### A table of volume per atom and density for crystals that contain palladium

The following table collects volume per atom and density for 16 crystals that contain palladium. These are calculated values, obtained with SevenNet-l3i5 using SevenNet. The mean atomic mass follows from the formula alone, so it is not among the calculated results.

```
crystal,mean atomic mass (u),volume per atom (Å³),density (g/cm³)
PdBi2 (C2/m),174.79,26.132,11.1
HfAlPd (half-Heusler),103.96,19.538,8.8
Pd3PtSi2Ge2 (Pm),89.47,16.003,9.3
ScZn2AuPd4 (R-3m),99.80,15.858,10.4
AlPd2Ge (C222),78.11,15.730,8.2
Pd2Ge (P6_3/mmc),95.16,15.407,10.3
Pd3Rh (Cu3Au type),105.54,15.146,11.6
V2Pd3PtGe2 (Pm),95.19,15.011,10.5
Pd3IrSi4 (P4mm),77.98,14.518,8.9
CoPd (Pmma),82.68,13.479,10.2
CoPd (R-3m),82.68,13.473,10.2
VNi2Pd3Si3 (Amm2),63.54,13.279,7.9
CoNiPd2Si4 (P4mm),55.35,12.921,7.1
Ni2Pd (CdI2 type),74.60,12.671,9.8
Co12Pd3Ir (P-6m2),76.17,12.220,10.4
Mn2Pd (CdI2 type),72.10,11.912,10.1
```

The density ranges from 7.1 g/cm³ for CoNiPd2Si4 to 11.6 g/cm³ for Pd3Rh. There is a tendency in the table for the density to be higher where the mean atomic mass is higher. The tendency is not without exceptions. Compare HfAlPd with Co12Pd3Ir: the mean atomic mass of HfAlPd, 103.96 u, is higher than the 76.17 u of Co12Pd3Ir, and yet the density of HfAlPd, 8.8 g/cm³, is lower than that of Co12Pd3Ir, 10.4 g/cm³. The volume per atom of HfAlPd is 19.538 Å³, while that of Co12Pd3Ir is 12.220 Å³. Because density is mean atomic mass over volume per atom, this larger volume is what makes HfAlPd the less dense of the two, despite its heavier atoms. A similar mean atomic mass does not mean a similar density. HfAlPd (103.96 u) and Pd3Rh (105.54 u) show this, with densities of 8.8 g/cm³ and 11.6 g/cm³. If we take the 4 crystals that contain silicon, their mean density is 8.3 g/cm³. For the remaining crystals it is 10.1 g/cm³.